**Exercise: comparing volume per atom and lattice parameter c across crystals of space group P31m that contain tin**

Here are 12 crystals of space group P31m that contain tin together with their volume per atom and lattice parameter c. These values are calculated, not measured: the method is PET-OMat-S, and the program is UPET 0.3.1.

```json
[
  {"crystal": "Si5SnC6", "volume per atom (Å³)": 11.330, "c (Å)": 5.20},
  {"crystal": "Si5Sn", "volume per atom (Å³)": 22.627, "c (Å)": 6.57},
  {"crystal": "Si6Ge5Sn", "volume per atom (Å³)": 22.853, "c (Å)": 6.59},
  {"crystal": "Si8GeSn3", "volume per atom (Å³)": 24.251, "c (Å)": 6.73},
  {"crystal": "Si2GeSn", "volume per atom (Å³)": 24.749, "c (Å)": 6.76},
  {"crystal": "Mg2Zn3SnSe3S3", "volume per atom (Å³)": 24.790, "c (Å)": 7.06},
  {"crystal": "Si5Ge4Sn3", "volume per atom (Å³)": 25.290, "c (Å)": 6.81},
  {"crystal": "SiGe2Sn", "volume per atom (Å³)": 25.948, "c (Å)": 6.87},
  {"crystal": "MgZn3Sn2Se3S3", "volume per atom (Å³)": 26.153, "c (Å)": 7.68},
  {"crystal": "Si3Ge6SnPb2", "volume per atom (Å³)": 26.806, "c (Å)": 7.00},
  {"crystal": "Si6GeSn5", "volume per atom (Å³)": 26.821, "c (Å)": 6.94},
  {"crystal": "SiGe6Sn5", "volume per atom (Å³)": 28.425, "c (Å)": 7.07}
]
```

- The largest volume per atom in the table belongs to SiGe6Sn5 (28.425 Å³). The smallest belongs to Si5SnC6 (11.330 Å³).
- Comparing the columns, crystals with a larger volume per atom mostly have a larger lattice parameter c as well.
- A departure from this is found for SiGe2Sn and Mg2Zn3SnSe3S3. Although the volume per atom of SiGe2Sn is larger (25.948 Å³ versus 24.790 Å³), its lattice parameter c is smaller (6.87 Å versus 7.06 Å).
- The same kind of exception turns up again for Si6GeSn5 and MgZn3Sn2Se3S3. Here Si6GeSn5 has the larger volume per atom, 26.821 Å³ against 26.153 Å³ for MgZn3Sn2Se3S3, yet its lattice parameter c of 6.94 Å is smaller than the 7.68 Å found for MgZn3Sn2Se3S3.
- The mean volume per atom is 25.643 Å³ for the 8 crystals that contain germanium and 21.225 Å³ for those that do not.